The table lists the band gap, surface energy and electron affinity of 10 films with (10-10) faces. All values were calculated with PBEsol in VASP 6.6.1.

| crystal | crystal structure | film | band gap (eV) | surface energy (J/m²) | electron affinity (eV) |
|---|---|---|---|---|---|
| CuH(10-10) | wurtzite | 7.3 Å | 0.346 | 0.6 | 4.079 |
| In6SbAs3P2(10-10) | P31m | 19.3 Å | 0.538 | 0.5 | 4.337 |
| LiAgF2(10-10) | R-3m | 4.3 Å | 0.539 | 0.7 | 4.343 |
| Mg2Zn3CdO6(10-10) | P31m | 14.9 Å | 1.419 | 1.2 | 4.316 |
| AgCl(10-10) | wurtzite | 10.9 Å | 1.504 | 0.0 | 4.905 |
| AlP(10-10) | wurtzite | 16.7 Å | 1.715 | 0.9 | 3.973 |
| InP(10-10) | wurtzite | 3.6 Å | 1.746 | 0.5 | 3.555 |
| ZnTe(10-10) | wurtzite | 7.4 Å | 1.763 | 0.3 | 3.446 |
| CdTe(10-10) | wurtzite | 4.0 Å | 1.766 | 0.2 | 3.579 |
| GaN(10-10) | wurtzite | 5.5 Å | 1.911 | 1.6 | 3.900 |

Where the electron affinity is larger, the band gap is mostly smaller. Compare AgCl(10-10) with CuH(10-10). The electron affinity of AgCl(10-10) is larger, at 4.905 eV versus 4.079 eV. Its band gap, at 1.504 eV versus 0.346 eV, is larger all the same.

In6SbAs3P2(10-10) and Mg2Zn3CdO6(10-10) have nearly the same electron affinity, at 4.337 eV and 4.316 eV. Their band gap differs clearly, at 0.538 eV and 1.419 eV. The largest band gap here is 1.911 eV, for GaN(10-10). The smallest is 0.346 eV, for CuH(10-10).